# Calculated surface energy and mean nearest-neighbour distance for films with (001) faces

For 9 films with (001) faces, the surface energy and mean nearest-neighbour distance were calculated with PET-OMAD-S using UPET, and the results are collected in the table below.

```json
[
  {"crystal": "Nb3N5(001)", "crystal structure": "Cmcm", "film": "10.3 Å", "surface energy (J/m²)": 1.61, "mean nearest-neighbour distance (Å)": 1.9432},
  {"crystal": "TiN(001)", "crystal structure": "rock salt", "film": "14.7 Å", "surface energy (J/m²)": 1.36, "mean nearest-neighbour distance (Å)": 2.0663},
  {"crystal": "ScSi(001)", "crystal structure": "Cmcm", "film": "9.1 Å", "surface energy (J/m²)": 1.57, "mean nearest-neighbour distance (Å)": 2.5570},
  {"crystal": "BaPtGe(001)", "crystal structure": "P2_13", "film": "6.7 Å", "surface energy (J/m²)": 0.88, "mean nearest-neighbour distance (Å)": 2.6070},
  {"crystal": "Tc(001)", "crystal structure": "fcc", "film": "21.3 Å", "surface energy (J/m²)": 3.26, "mean nearest-neighbour distance (Å)": 2.6612},
  {"crystal": "AgCl(001)", "crystal structure": "rock salt", "film": "10.9 Å", "surface energy (J/m²)": 0.18, "mean nearest-neighbour distance (Å)": 2.6850},
  {"crystal": "Pd(001)", "crystal structure": "fcc", "film": "7.8 Å", "surface energy (J/m²)": 1.77, "mean nearest-neighbour distance (Å)": 2.7235},
  {"crystal": "Pt(001)", "crystal structure": "fcc", "film": "9.8 Å", "surface energy (J/m²)": 2.06, "mean nearest-neighbour distance (Å)": 2.7275},
  {"crystal": "AgAu6(001)", "crystal structure": "C2/m", "film": "12.7 Å", "surface energy (J/m²)": 1.20, "mean nearest-neighbour distance (Å)": 2.7813}
]
```

The surface energy and the mean nearest-neighbour distance do not appear to be related in any clear way for these crystals.